We calculated the maximum gap near the Fermi level and maximum atomic spin moment of 14 point defects in crystals that contain oxygen with HSE06, using VASP 6.6.1. The results are collected in the table. The structures used here had been relaxed beforehand with PBEsol.

| crystal | crystal structure | defect | max. gap near the Fermi level (eV) | max. spin moment of an atom (μB) |
|---|---|---|---|---|
| ZrHf3O8 | P-42m | Sc-doped, cell of 24 atoms | 5.6 | 0.078 |
| La3ScO6 | R3 | Hf-doped, cell of 30 atoms | 3.6 | 0.083 |
| CeO2 | fluorite | Cu interstitial, cell of 25 atoms | 2.4 | 0.146 |
| CaMgC2O6 | R-3 | Mg vacancy, cell of 39 atoms | 6.5 | 0.175 |
| SiO2 | P6_322 | 25% Sb | 2.7 | 0.249 |
| ScAl2InO6 | P-3m1 | Zn-doped, cell of 30 atoms | 3.9 | 0.271 |
| SiGe3O8 | Immm | 16.7% B | 3.5 | 0.366 |
| ScNbSi2O8 | I-4m2 | Nb-on-Si antisite (site 1 of 2), cell of 36 atoms | 3.6 | 0.423 |
| AlInCdO4 | Cm | Cd vacancy, −1.6% biaxial strain in the (11-20) plane, cell of 27 atoms | 1.8 | 0.501 |
| Sc2Ge2O7 | C2/m | B-doped, cell of 33 atoms | 3.8 | 0.507 |
| Ta2O5 | Pbam | Mo-doped, cell of 28 atoms | 2.1 | 0.775 |
| LuScTa2O8 | P2 | Ir-doped, cell of 24 atoms | 2.2 | 1.192 |
| NiO | R-3m | Pb-doped, cell of 28 atoms | 3.1 | 1.658 |
| HfO2 | P4_2/nmc | Gd-doped, cell of 24 atoms | 6.0 | 6.821 |

The maximum gap near the Fermi level did not follow the maximum atomic spin moment in any clear way here.